Using SevenNet with SevenNet-l3i5, maximum zone-centre phonon frequency without LO shift, Poisson's ratio and mean nearest-neighbour distance were computed for 8 crystals that contain oxygen, and these values make up the table below.

| crystal | structure | max. phonon at Γ, no LO shift (cm⁻¹) | Poisson's ratio | mean nearest-neighbour distance (Å) |
|---|---|---|---|---|
| GeC3O8 | C2 | 1178.1 | 0.19 | 1.4144 |
| Al2Ga2GeO8 | Cm | 810.8 | 0.28 | 1.8442 |
| YNbO4 | P2/c | 771.6 | 0.31 | 1.9961 |
| ZnCu2SiO4 | P-3m1 | 743.0 | 0.39 | 1.8797 |
| LuGa2InO6 | Cm | 666.3 | 0.29 | 1.9608 |
| Sc3InO6 | Cm | 636.6 | 0.35 | 2.0625 |
| Ti2SnPbO6 | R-3 | 615.6 | 0.33 | 2.0014 |
| Zn3CdO4 | Cm | 508.3 | 0.38 | 2.0294 |

The Poisson's ratio ranges from 0.19 for GeC3O8 up to 0.39 for ZnCu2SiO4. As a rule, though not without exceptions, a higher Poisson's ratio goes with a lower maximum zone-centre phonon frequency without LO shift in this table. Against the tendency, ZnCu2SiO4 combines a higher Poisson's ratio than Ti2SnPbO6 (0.39 against 0.33) with a maximum zone-centre phonon frequency without LO shift that is higher (743.0 cm⁻¹ against 615.6 cm⁻¹).

Not all of the crystals here need be makeable, and calculations of this kind cannot settle that. Some exist only on paper.